Crystals that contain tantalum compared by refractive index at 589 nm, onset of strong absorption and extinction coefficient at 193 nm

The following values of the refractive index at 589 nm, onset of strong absorption and extinction coefficient at 193 nm refer to 7 crystals that contain tantalum and were obtained from r2SCAN (shifted to the DD-RSH-CAM gap) calculations performed with VASP.

```
crystal    structure  refractive index at 589 nm  onset of absorption above 10 per μm (eV)  extinction coefficient at 193 nm
Li2TaBiO6         R3                         2.2                                       4.3                              0.56
TaNbIn2O8         P2                         2.0                                       6.4                              0.16
Li3TaO4        I-43m                         1.8                                       8.1                              0.00
Y2TaNbO8          P2                         2.0                                       6.9                              0.00
Sr2TaAlO6      Fm-3m                         1.9                                       7.1                              0.00
Sc2TaNbO8         P2                         2.1                                       6.6                              0.04
TaNbAl2O8         P2                         2.0                                       6.4                              0.21
```

Crystals with a higher onset of strong absorption tend, on the whole, to have a lower refractive index at 589 nm. The tendency does not hold for Sc2TaNbO8 and TaNbIn2O8. With an onset of strong absorption of 6.6 eV, Sc2TaNbO8 exceeds TaNbIn2O8 (6.4 eV) in this respect, but its refractive index at 589 nm of 2.1 is higher than that of TaNbIn2O8, which is 2.0.